# Crystals of three elements compared by effective electron mass and band gap

Values for effective electron mass and band gap of 11 crystals of three elements come from PBE+D3 calculations run in Quantum ESPRESSO. The structures were relaxed with PBE beforehand.

| crystal | electron mass (mₑ) | band gap (eV) |
|---|---|---|
| SnCO4 (I-4) | 0.61 | 2.635 |
| GaIn5P6 (P3m1) | 0.05 | 0.352 |
| Al3InN4 (Pm) | 0.24 | 1.986 |
| Cs3BrCl2 (P-6m2) | 0.42 | 4.363 |
| Zn4CdSe5 (I-4m2) | 0.08 | 0.917 |
| Rb3BrCl2 (P-6m2) | 0.42 | 4.227 |
| GaInP2 (P-4m2) | 0.07 | 0.747 |
| SiGe5N8 (I-4) | 0.24 | 2.011 |
| AlInO3 (R3c) | 0.28 | 2.289 |
| Al2CS (R3m) | 0.33 | 0.918 |
| Al2SbAs (R3m) | 0.08 | 0.365 |

Where the band gap is larger, the effective electron mass is mostly larger as well. SiGe5N8 and Al2CS go against this: SiGe5N8 has the larger band gap (2.011 eV vs 0.918 eV), yet its effective electron mass is smaller (0.24 mₑ vs 0.33 mₑ). The band gap of Zn4CdSe5 and Al2CS is nearly the same, 0.917 eV vs 0.918 eV, while the effective electron mass is 0.08 mₑ vs 0.33 mₑ. The effective electron mass ranges from 0.05 mₑ for GaIn5P6 to 0.61 mₑ for SnCO4.